Here you will find 9 films with (0001) faces, each with its work function, density of states near the Fermi level and mean nearest-neighbour distance as calculated in GPAW at the PBE level.

```
crystal,crystal structure,film,work function (eV),DOS within 0.2 eV of the Fermi level (states/eV per atom),mean nearest-neighbour distance (Å)
NbC(0001),–,"9 Å, Nb at the surface",3.533,0.413,2.10
W3Mo(0001),R-3m,3.7 Å,4.029,1.048,2.48
Co3Ir2(0001),–,"10 Å, Ir at the surface",5.387,1.091,2.49
Al3Fe2(0001),–,"12 Å, Fe at the surface",4.812,1.119,2.61
RhRu(0001),–,"9 Å, Rh at the surface",5.092,1.258,2.63
Pd2Rh(0001),CdI2 type,20.2 Å,5.077,2.073,2.74
Ti(0001),hcp,13.9 Å,4.397,1.531,2.78
WPb2(0001),P6_222,7.6 Å,4.187,1.341,2.91
Zr(0001),hcp,15.5 Å,4.187,1.334,3.10
```

The largest mean nearest-neighbour distance belongs to Zr(0001), and the smallest to NbC(0001). In general, where the density of states near the Fermi level is higher, the mean nearest-neighbour distance is larger too, with some exceptions. Pd2Rh(0001) and Zr(0001) go against this: Pd2Rh(0001) has a density of states near the Fermi level of 2.073 states/eV per atom and Zr(0001) one of 1.334 states/eV per atom, but the mean nearest-neighbour distance is 2.74 Å for Pd2Rh(0001) and 3.10 Å for Zr(0001), so that of Pd2Rh(0001) is smaller.